### Table of crystals that contain phosphorus with computed minimum direct gaps

Here we have 11 crystals that contain phosphorus. Their minimum direct gaps were computed with PBE0, using VASP. The geometries come from an earlier relaxation with PBEsol. Unlike the other columns, the mean atomic mass needs no calculation, since the formula fixes it.

\begin{tabular}{lrr}
\hline
crystal & minimum direct gap (eV) & mean atomic mass (u) \\
\hline
In6As5P (P3m1) & 1.21 & 91 \\
In6SbAsP4 (Cm) & 1.58 & 84 \\
Al2In4Sb3P3 (P3m1) & 0.88 & 81 \\
AlGa4As4P (I-4m2) & 2.35 & 64 \\
Ga2InP3 (P3m1) & 2.20 & 58 \\
AlGa3In2P6 (P3m1) & 2.25 & 54 \\
Ga6AsP5 (P3m1) & 2.84 & 54 \\
Al2AsP (R3m) & 3.66 & 40 \\
Al4AsP3 (R3m) & 3.71 & 34 \\
AlP (wurtzite) & 3.95 & 29 \\
B2PN (R3m) & 3.01 & 17 \\
\hline
\end{tabular}

There is a clear tendency in the table for a larger minimum direct gap to come with a lower mean atomic mass. The tendency does not hold for Al4AsP3 and B2PN. The minimum direct gap is 3.71 eV for Al4AsP3 and 3.01 eV for B2PN, while the mean atomic mass is 34 u and 17 u respectively, so the mean atomic mass of Al4AsP3 is higher. The largest minimum direct gap in the table belongs to AlP (3.95 eV), the smallest to Al2In4Sb3P3 (0.88 eV). If we split the table, the 5 crystals that contain indium average 1.62 eV in minimum direct gap, the remaining ones 3.25 eV.